The following table gives net spin moment per atom and band gap for 10 single layers that contain bromine. Each value is a calculated one. The method is rev-vdW-DF2, and the program is VASP.

| crystal | net moment per atom (μB) | band gap (eV) |
|---|---|---|
| FeBr2 | 1.3 | 0.00 |
| Fe2PBr | 1.2 | 0.00 |
| Cr2SbIBr2 | 1.1 | 0.00 |
| CrFeBr6 | 1.0 | 0.18 |
| VFeBr6 | 0.8 | 0.00 |
| NiIBr | 0.7 | 0.21 |
| Ni3BrCl5 | 0.7 | 0.77 |
| VBr3 | 0.5 | 0.00 |
| Cu2ReBr6 | 0.3 | 0.34 |
| NiSnBr6 | 0.2 | 1.13 |

FeBr2 has the largest net spin moment per atom in the table, 1.3 μB. NiSnBr6 has the smallest, 0.2 μB. Crystals with a larger net spin moment per atom mostly have a smaller band gap. CrFeBr6 and VBr3 break the pattern. The net spin moment per atom is 1.0 μB for CrFeBr6 and 0.5 μB for VBr3. The band gap is 0.18 eV for CrFeBr6 and 0.00 eV for VBr3, so that of CrFeBr6 is larger. The 4 crystals that contain iron have a mean net spin moment per atom of 1.1 μB. The others have a mean of 0.6 μB.